The following 12 crystals that contain silicon were calculated with PBEsol in the unnamed plane-wave code. The table gives their volume per atom, bulk modulus and Young's modulus.

```
crystal	structure	volume per atom (Å³)	bulk modulus (GPa)	Young's modulus (GPa)
Si9GeSn2	Cm	22.4	79	125
Si2C	Fd-3m	10.9	122	141
Pt4Si3Ge	Pm	15.2	186	185
Pt8Si3Ge	P2/m	15.6	224	201
TiTa3Si2	Fmm2	15.6	208	324
TiSiO4	I-4m2	10.0	218	248
WSiC2	P-4m2	11.7	222	198
Cu2HgSiSe2S2	Fmm2	20.4	76	72
SrZrSi2	Amm2	21.9	61	104
SiO2	Pbcn	7.7	309	535
Sc2AlSi2	Immm	17.2	106	174
Cu2HgSiSe3S	Cm	21.2	72	70
```

Of the crystals in the table, Si9GeSn2 has the largest volume per atom, at 22.4 Å³, and SiO2 has the smallest volume per atom, at 7.7 Å³. There is an inverse tendency: where the volume per atom is larger, the bulk modulus is usually lower. Compare Pt8Si3Ge and Si2C: the volume per atom is 15.6 Å³ for Pt8Si3Ge and 10.9 Å³ for Si2C, so Pt8Si3Ge has the larger volume per atom. Its bulk modulus is nevertheless higher, at 224 GPa against 122 GPa. The tendency also fails for Si9GeSn2 relative to Cu2HgSiSe3S. The volume per atom of Si9GeSn2 is larger (22.4 Å³ compared with 21.2 Å³), whereas its bulk modulus is higher, with 79 GPa compared with 72 GPa.